**Computed work function and maximum atomic spin moment for films that contain iron**

We tabulate the work function and maximum atomic spin moment for 10 films that contain iron. Every entry was calculated. The method is PBEsol, and the program is Quantum ESPRESSO 7.5. The crystal structures were relaxed beforehand with PBE.

```
crystal,crystal structure,film,work function (eV),max. spin moment of an atom (μB)
Fe2Ni2W(0001),–,"8 Å, W at the surface",3.80,2.507
Fe3Ni2(0001),–,"8 Å, Fe at the surface",3.92,3.030
FeCo(11-20),WC type,7.5 Å,4.17,2.950
KFe2As2(101),I4/mmm,3.6 Å,4.25,2.117
Mn2FeCo(110),F-43m,4.0 Å,4.52,3.623
Fe3Cu3Pt2(111),–,"9 Å, Cu at the surface",4.85,2.895
Al3Fe2(0001),–,"12 Å, Fe at the surface",4.87,2.632
FeNi(101),–,"10 Å, Fe at the surface",5.02,2.840
FeCo2(0001),P-3m1,12.3 Å,5.11,2.527
FeNi2Pt(101),–,"8 Å, Pt at the surface",5.38,2.876
```

The maximum atomic spin moment ranges from 2.117 μB to 3.623 μB. The low end is KFe2As2(101). The high end is Mn2FeCo(110). No clear link between the work function and the maximum atomic spin moment appears in this table.